## Point defects in crystals that contain copper: calculated distance to the site's neighbours and change in volume per atom

Each row of the table below is one of 10 point defects in crystals that contain copper. The columns give the distance to the site's neighbours and change in volume per atom, which we calculated with r2SCAN in GPAW.

```
crystal    crystal structure                      defect  mean distance to neighbours (Å)  change in volume (%)
CuO              zinc blende                       25% N                            1.838                 -1.70
AlCuSeS                  R3m                    14.3% Pt                            2.413                  0.49
GaCuSe2                I-42d                      25% Pt                            2.467                  1.45
BaCuP               P6_3/mmc  Ge-doped, cell of 24 atoms                            2.486                  1.39
Al2Cu           antifluorite  Sn-doped, cell of 24 atoms                            2.559                  1.82
AlNiCuMo                Pmmm                      25% Ga                            2.651                  0.04
Zn2GaCuS4              I-42m                      25% Br                            2.665                 11.06
Al5CuMo2              P4/mmm                      20% Hg                            2.853                  5.31
HfCu2Te3                C2/m  Ag-doped, cell of 24 atoms                            2.860                  1.49
GaCuTe2                I-42d  Pb-doped, cell of 32 atoms                            2.961                  2.63
```

Looking down the change in volume per atom column, we found the largest value for Zn2GaCuS4 with 25% Br (11.06 %) and the smallest for CuO with 25% N (-1.70 %). The change in volume per atom and the distance to the site's neighbours tended to move together. Crystals whose change in volume per atom was larger mostly had a distance to the site's neighbours that was larger. The trend did not hold for every pair. GaCuSe2 with 25% Pt had the larger change in volume per atom (1.45 % against 0.04 %), yet its distance to the site's neighbours (2.467 Å) was smaller than that of AlNiCuMo with 25% Ga (2.651 Å). We split the table into two groups. The 3 crystals that contain gallium had a mean change in volume per atom of 5.05 %, and the rest had a mean of 1.26 %.